Calculated values: band gap and effective electron mass of crystals that contain nitrogen

Here are band gap and effective electron mass of 6 crystals that contain nitrogen. Every number comes from an EV93 calculation in VASP. Structures were not relaxed at this level but taken from an HSE06+D3 relaxation.

```
crystal   structure  band gap (eV)  electron mass (mₑ)
AgC2N3         Cmcm           3.50                0.53
H4SeCN2      Pmc2_1           3.07                2.60
CuAgC4N6       Amm2           2.90                0.51
CuAgC4N6       C2/m           2.89                0.50
CuC2N3         Cmcm           2.72                0.48
H4C8N           P-1           1.61                2.74
```

Effective electron mass ranges from 0.48 mₑ for CuC2N3 to 2.74 mₑ for H4C8N. Band gap and effective electron mass show no clear relation in this table. Splitting the table, the 3 crystals that contain copper average 0.50 mₑ in effective electron mass, against 1.96 mₑ for all others.